# Density, volume per atom, Debye temperature and Poisson's ratio of crystals of space group Ama2 from calculation

The table below lists the density, volume per atom, Debye temperature and Poisson's ratio of 8 crystals of space group Ama2, all of which were calculated with PET-MAD-S 1.6 in UPET.

<table>
<tr><th>crystal</th><th>density (g/cm³)</th><th>volume per atom (Å³)</th><th>elastic Debye temperature (K)</th><th>Poisson's ratio</th></tr>
<tr><td>Al2CuAgTe4</td><td>5.2</td><td>29.3</td><td>193</td><td>0.34</td></tr>
<tr><td>Cu2HgGeTe4</td><td>6.5</td><td>29.0</td><td>168</td><td>0.35</td></tr>
<tr><td>SnPb2S4</td><td>5.8</td><td>27.0</td><td>149</td><td>0.34</td></tr>
<tr><td>ZnBeGeSnP4</td><td>4.0</td><td>20.1</td><td>416</td><td>0.23</td></tr>
<tr><td>Nb2VSn</td><td>8.4</td><td>17.5</td><td>314</td><td>0.34</td></tr>
<tr><td>TaW3</td><td>18.3</td><td>16.7</td><td>322</td><td>0.29</td></tr>
<tr><td>HfNbN2</td><td>11.2</td><td>11.1</td><td>596</td><td>0.18</td></tr>
<tr><td>HfWN2</td><td>14.9</td><td>10.9</td><td>571</td><td>0.19</td></tr>
</table>

At the upper end of the Debye temperature values stands HfNbN2 with 596 K, and at the lower end stands SnPb2S4 with 149 K. A general tendency emerges from the data, in that a lower Poisson's ratio is usually found in crystals with a higher Debye temperature. Not all crystals follow the trend, as Cu2HgGeTe4 and SnPb2S4 show. The Debye temperature is higher for Cu2HgGeTe4 (168 K versus 149 K), but the Poisson's ratio of Cu2HgGeTe4, 0.35, is higher than that of SnPb2S4, 0.34.